## Films that contain tin: mean nearest-neighbour distance, work function and surface energy

Below are PBE results for 17 films that contain tin. The calculations were run in VASP 6.6.1 and give the mean nearest-neighbour distance, work function and surface energy of each crystal.

```
crystal         crystal structure    film  mean nearest-neighbour distance (Å)  work function (eV)  surface energy (J/m²)
Na2LiSn(10-10)           P6_3/mmc   4.3 Å                                2.897               2.771                  0.443
Sc2Ni2Sn(100)              P4/mbm   3.6 Å                                2.520               3.290                  1.407
AuSn2Pb2(100)                Aea2   6.9 Å                                2.801               3.782                  0.397
CuAuSn8(010)                 C222  11.8 Å                                2.783               3.997                  0.312
CdAg2Sn(010)               P2_1/m   9.6 Å                                2.969               4.193                  0.444
AuPdSn2(10-10)              P-3m1  11.0 Å                                2.764               4.194                  0.678
ZnPtSn2(10-10)              P-3m1   7.6 Å                                2.666               4.202                  0.660
PdSn(010)                    Pnma   6.0 Å                                2.678               4.241                  0.954
ZnNiSn2(10-10)              P-3m1   3.7 Å                                2.561               4.256                  0.686
CuAuSn(001)                I4/mmm   6.5 Å                                2.744               4.381                  0.551
Ni3CuSn2(001)                Immm  19.1 Å                                2.543               4.416                  0.792
LiPt2Sn(10-10)           P6_3/mmc   7.8 Å                                2.667               4.468                  1.103
Cu3Sn(0001)              P6_3/mmc   6.5 Å                                2.656               4.505                  0.917
Ni3Sn(0001)              P6_3/mmc   4.3 Å                                2.506               4.656                  1.325
Si6SnPb(11-20)                R3m   4.1 Å                                2.463               4.724                  0.640
AgSnSe2(11-20)               R-3m   4.1 Å                                2.632               5.060                  0.266
Mg2SiSnN4(100)                I-4   7.1 Å                                1.862               5.394                  2.766
```

- The mean nearest-neighbour distance of CdAg2Sn(010) is the largest in this set, at 2.969 Å. At the other end, Mg2SiSnN4(100) has a mean nearest-neighbour distance of 1.862 Å.
- In this table, the mean nearest-neighbour distance mostly falls as the work function rises. A few crystals may depart from this.
- The trend does not hold for CuAuSn(001) and Sc2Ni2Sn(100). CuAuSn(001) has a larger work function than Sc2Ni2Sn(100) (4.381 eV and 3.290 eV). Its mean nearest-neighbour distance of 2.744 Å is still larger than the 2.520 Å of Sc2Ni2Sn(100).